We compute the Drude plasma energy, volume per atom and linear thermal expansion coefficient at 300 K of 6 crystals of space group I4/mmm with PBEsol, using VASP, and collect the results in the table.

\begin{tabular}{lrrr}
\hline
crystal & Drude plasma energy (eV) & volume per atom (Å³) & linear thermal expansion at 300 K (×10⁻⁶/K) \\
\hline
In & 10.7 & 25.593 & 30.26 \\
TlCu2Se2 & 3.3 & 20.179 & 27.11 \\
LuAu2 & 5.2 & 19.289 & 12.43 \\
BaFe2As2 & 2.5 & 19.004 & 10.00 \\
CaPd2Ge2 & 5.4 & 18.386 & 15.56 \\
TaGa3 & 2.6 & 15.396 & 11.52 \\
\hline
\end{tabular}

- Crystals with a larger volume per atom mostly have a larger linear thermal expansion coefficient at 300 K as well.
- LuAu2 and CaPd2Ge2 run against this tendency: LuAu2 has the larger volume per atom of the two (19.289 Å³ against 18.386 Å³), yet its linear thermal expansion coefficient at 300 K, 12.43 ×10⁻⁶/K, is smaller than that of CaPd2Ge2, 15.56 ×10⁻⁶/K.
- Of all entries, In has the largest volume per atom, at 25.593 Å³, and TaGa3 has the smallest, at 15.396 Å³.